We report the volume per atom and density of 14 crystals of two elements, calculated at the HSE06 level with the unnamed code. No calculation enters the mean atomic mass, which is fixed by the formula.

| crystal | structure | volume per atom (Å³) | density (g/cm³) | mean atomic mass (u) |
|---|---|---|---|---|
| CdO | rock salt | 13.0 | 8.2 | 64 |
| PbTe | NiAs type | 35.4 | 7.8 | 167 |
| PbS | NiAs type | 27.0 | 7.4 | 120 |
| PbTe | zinc blende | 48.3 | 5.8 | 167 |
| CdTe | zinc blende | 35.4 | 5.6 | 120 |
| TiSe2 | CdI2 type | 21.7 | 5.3 | 69 |
| SnS2 | CdI2 type | 23.1 | 4.4 | 61 |
| SnSe | zinc blende | 38.1 | 4.3 | 99 |
| GaP | zinc blende | 20.4 | 4.1 | 50 |
| NaF | rock salt | 12.5 | 2.8 | 21 |
| RbBr | zinc blende | 57.9 | 2.4 | 83 |
| SiO2 | I-42d | 15.0 | 2.2 | 20 |
| Be2Si | antifluorite | 12.3 | 2.1 | 15 |
| KBr | zinc blende | 50.2 | 2.0 | 60 |

With 8.2 g/cm³, the density of CdO is the highest in the set. At the other end, KBr has 2.0 g/cm³. Where the density is higher, the mean atomic mass is usually higher too. This does not hold for CdO and CdTe: CdO has the higher density (8.2 g/cm³ against 5.6 g/cm³), but its mean atomic mass is lower (64 u against 120 u). The lower density of CdTe compared with CdO, despite heavier atoms, follows from the room its atoms occupy: the volume per atom is 35.4 Å³ against 13.0 Å³. Density is mean atomic mass divided by volume per atom.